## Computed density, volume per atom and band gap of crystals with the zinc-blende structure

Below are density, volume per atom and band gap for 8 crystals with the zinc-blende structure. Every value comes from mBEEF calculations done in VASP 6.6.1.

| crystal | density (g/cm³) | volume per atom (Å³) | band gap (eV) |
|---|---|---|---|
| HgSe | 7.85 | 29.583 | 0.0 |
| TaSn | 8.23 | 30.230 | 0.0 |
| GaAs | 5.36 | 22.405 | 1.0 |
| CdTe | 5.63 | 35.411 | 1.1 |
| CdSe | 5.42 | 29.302 | 1.2 |
| CdS | 4.65 | 25.800 | 1.8 |
| AlAs | 3.71 | 22.819 | 2.0 |
| ZnS | 4.05 | 19.979 | 2.9 |

At the top of the range sits CdTe, with a volume per atom of 35.411 Å³. ZnS is at the bottom with 19.979 Å³. Set side by side, density and volume per atom mostly move in the same direction, a higher density going with a larger volume per atom.

An exception is HgSe against CdTe. Its density is higher (7.85 g/cm³ against 5.63 g/cm³), yet its volume per atom is smaller (29.583 Å³ against 35.411 Å³). Density is the mean atomic mass divided by the volume per atom. With mass in u and volume in Å³, multiplying by 1.6605 gives g/cm³. Among the 3 crystals that contain cadmium, the mean volume per atom comes to 30.171 Å³, while the others have a mean of 25.003 Å³.